Listed here are 7 crystals of space group C2/c together with their minimum direct gaps, which were computed with rev-vdW-DF2 using Quantum ESPRESSO. The column of mean atomic masses is taken from the formulas and does not come from the calculations.

```json
[
  {"crystal": "AsS", "mean atomic mass (u)": 53, "minimum direct gap (eV)": 1.477},
  {"crystal": "GeH4", "mean atomic mass (u)": 15, "minimum direct gap (eV)": 1.669},
  {"crystal": "Hg2WO4", "mean atomic mass (u)": 93, "minimum direct gap (eV)": 1.767},
  {"crystal": "RuO4", "mean atomic mass (u)": 33, "minimum direct gap (eV)": 2.390},
  {"crystal": "PdSe2O5", "mean atomic mass (u)": 43, "minimum direct gap (eV)": 0.865},
  {"crystal": "Hg2MoO4", "mean atomic mass (u)": 80, "minimum direct gap (eV)": 1.707},
  {"crystal": "CrHg2O4", "mean atomic mass (u)": 74, "minimum direct gap (eV)": 1.245}
]
```

Within this set, knowing the mean atomic mass of a crystal says little about its minimum direct gap. The minimum direct gap is largest for RuO4, at 2.390 eV, and smallest for PdSe2O5, at 0.865 eV.